# Maximum gap near the Fermi level and defect formation energy across hydrogen interstitials in crystals that contain tellurium

Here we report the maximum gap near the Fermi level and defect formation energy for 9 hydrogen interstitials in crystals that contain tellurium, all calculated with PBEsol using VASP.

| crystal | crystal structure | defect | max. gap near the Fermi level (eV) | defect formation energy (eV) |
|---|---|---|---|---|
| ZnTe | I-4m2 | H interstitial, +1.6% biaxial strain in the (001) plane, cell of 33 atoms | 0.554 | 1.86 |
| LiInTe2 | I-42d | H interstitial, cell of 33 atoms | 1.202 | 1.66 |
| Zn2TeS | P3m1 | H interstitial, cell of 37 atoms | 0.725 | 1.54 |
| In2HgTe4 | I-4 | H interstitial, cell of 36 atoms | 0.444 | 1.26 |
| MgZn5Te3Se3 | P3m1 | H interstitial, cell of 37 atoms | 0.450 | 0.94 |
| Mg3TeC | Pm-3m | H interstitial, cell of 36 atoms | 0.765 | 0.60 |
| Rb2MnTe2 | Ibam | H interstitial, cell of 31 atoms | 0.784 | 0.55 |
| Y2TeO6 | R-3 | H interstitial, cell of 37 atoms | 1.886 | 0.53 |
| Al2TeC | R3m | H interstitial, cell of 65 atoms | 0.239 | -0.23 |

The maximum gap near the Fermi level varies without any clear dependence on the defect formation energy. The table's largest maximum gap near the Fermi level belongs to the H interstitial in Y2TeO6 (1.886 eV), its smallest to the H interstitial in Al2TeC (0.239 eV).

Neutral defects only: the energies count atoms as exchanged with the pure elements.